### Computed ionisation energy and band gap for a set of films with (100) faces

Calculations with rVV10 in VASP yielded the ionisation energy and band gap of 7 films with (100) faces, which are listed below. Structural relaxation had been carried out beforehand using r2SCAN.

```
crystal         crystal structure             film  ionisation energy (eV)  band gap (eV)
Ba2SnPbO6(100)               I4/m            8.9 Å                    6.01            0.5
SrBrF(100)                 P4/nmm           10.4 Å                    5.84            3.9
Ag3PSe4(100)               Pmn2_1            3.9 Å                    5.41            1.1
Zn3TeSeS(100)                Imm2            6.1 Å                    5.32            1.4
AlGa2Sb3(100)                Imm2            4.3 Å                    4.97            1.0
Si3Sn(100)                 Pmn2_1  6.0 Å, H-capped                    4.92            1.5
YSc4N5(100)                  C2/m           18.6 Å                    4.08            0.3
```

The highest ionisation energy in the table is that of Ba2SnPbO6(100), at 6.01 eV, whereas YSc4N5(100), at 4.08 eV, has the lowest. No clear relation between the ionisation energy and the band gap is apparent in these data.